I ran r2SCAN calculations in VASP 6.6.1 for 11 crystals that contain oxygen, and the table below gives the formation energy, density, minimum direct gap and effective electron mass that came out of them.

| crystal | formation energy (eV/atom) | density (g/cm³) | minimum direct gap (eV) | electron mass (mₑ) |
|---|---|---|---|---|
| Ba2ScTaO6 (P4/mmm) | -3.5128 | 7.0 | 1.6 | 0.6 |
| LuAlGa2O6 (R3) | -2.7931 | 7.0 | 4.1 | 0.3 |
| RbHf2GaO6 (P4/mmm) | -2.9277 | 7.0 | 2.4 | 0.5 |
| MgHfAl2O6 (R32) | -3.3137 | 6.3 | 4.5 | 0.6 |
| ZrSi2GeO8 (Cm) | -2.6332 | 4.6 | 4.8 | 0.6 |
| Li8SnPbO8 (Amm2) | -1.9321 | 4.4 | 2.4 | 0.6 |
| SnS2O6 (Pa-3) | -1.4000 | 3.7 | 3.0 | 0.4 |
| HfSi2O6 (C222) | -3.2140 | 3.6 | 5.8 | 0.6 |
| Si2GeO6 (C222) | -2.5993 | 2.9 | 5.4 | 0.5 |
| BaSc2B2O7 (R32) | -3.1965 | 2.8 | 4.6 | 0.6 |
| SiGeO4 (Fmmm) | -2.3405 | 2.4 | 4.9 | 0.5 |

The 4 crystals that contain silicon have a mean density of 3.4 g/cm³, while the others average 5.5 g/cm³. The density tends to move opposite to the minimum direct gap, in the sense that crystals whose minimum direct gap is larger mostly have a lower density. An example that does not follow the pattern is LuAlGa2O6, whose minimum direct gap of 4.1 eV exceeds the 2.4 eV of Li8SnPbO8, while the density of LuAlGa2O6 (7.0 g/cm³) is higher than that of Li8SnPbO8 (4.4 g/cm³).